The table below lists the outward shift of the neighbours, maximum shift of a host atom and defect formation energy of 10 point defects in crystals that contain cadmium, all calculated with PET-OMat-S in UPET.

\begin{tabular}{lrrrrr}
\hline
crystal & crystal structure & defect & mean outward shift of neighbours (Å) & max. shift of a host atom (Å) & defect formation energy (eV) \\
\hline
CdCu2SnSe4 & I-42m & Cd-on-Sn antisite, cell of 32 atoms & 0.0 & 0.113 & 0.3 \\
CdSnTe2 & Cmmm & Cd-on-Te antisite (site 2 of 4), cell of 24 atoms & 0.0 & 0.119 & 1.3 \\
SrCd2SbP & P3m1 & Sb-on-Cd antisite (4-fold site), cell of 30 atoms & 0.1 & 0.206 & 1.4 \\
BeCdGe2As4 & I-4 & As-on-Cd antisite, cell of 32 atoms & 0.0 & 0.066 & 1.4 \\
Cd2SeS & R-3m & Se vacancy, cell of 27 atoms & 0.2 & 0.193 & 1.5 \\
Cd3Hg3Se5S & P3m1 & S-on-Hg antisite (site 2 of 3), cell of 36 atoms & -0.1 & 0.174 & 1.8 \\
Cd2TeSe & P3m1 & Te vacancy, cell of 35 atoms & -0.3 & 0.776 & 2.1 \\
CdSe & wurtzite & Cd vacancy, cell of 35 atoms & -0.2 & 0.169 & 3.0 \\
Be3Cd3SeS5 & P3m1 & Be vacancy (site 3 of 3), cell of 35 atoms & 0.4 & 0.464 & 3.4 \\
CdAg2O4 & I4\_1/amd & Ag vacancy, cell of 27 atoms & 0.2 & 0.285 & 3.8 \\
\hline
\end{tabular}

Sorting the table by maximum shift of a host atom reveals a broad trend: crystals with a larger maximum shift of a host atom mostly have a higher defect formation energy too. The rule does not hold for every pair. The Sb-on-Cd antisite in SrCd2SbP has a larger maximum shift of a host atom than the Cd vacancy in CdSe (0.206 Å against 0.169 Å), yet a lower defect formation energy (1.4 eV against 3.0 eV). The highest defect formation energy in the table belongs to the Ag vacancy in CdAg2O4, at 3.8 eV, and the lowest defect formation energy to the Cd-on-Sn antisite in CdCu2SnSe4, at 0.3 eV. The defect energies are for neutral defects, with atoms exchanged with the pure elements.